# Status of the Fermi velocity and density of states near the Fermi level calculations for crystals of space group Fm-3m

I have now computed Fermi velocity and density of states near the Fermi level for 7 crystals of space group Fm-3m with MS2, running GPAW 26.7.0, and the results are collected in the following table. Mean atomic masses follow from the formulas alone. They are not output of the calculations.

```
crystal  mean Fermi velocity (×10⁵ m/s)  mean atomic mass (u)  DOS within 0.2 eV of the Fermi level (states/eV per atom)
Os3Si                             2.875                   150                                                      1.270
Mo3Si                             4.716                    79                                                      0.671
Cu3Sb                             6.466                    78                                                      0.316
Li3Hg                             8.172                    55                                                      0.404
Li3Au                             7.289                    54                                                      0.326
AlCu3                            11.885                    54                                                      0.264
Mn3Al                             2.699                    48                                                      0.537
```

Among these results, AlCu3 has the lowest density of states near the Fermi level (0.264 states/eV per atom) and Os3Si the highest density of states near the Fermi level (1.270 states/eV per atom). On the whole, a lower density of states near the Fermi level is mostly found in the crystals whose Fermi velocity is higher. I note an exception in Li3Hg compared with Cu3Sb: its Fermi velocity is higher (8.172 ×10⁵ m/s versus 6.466 ×10⁵ m/s), while its density of states near the Fermi level is higher (0.404 states/eV per atom versus 0.316 states/eV per atom).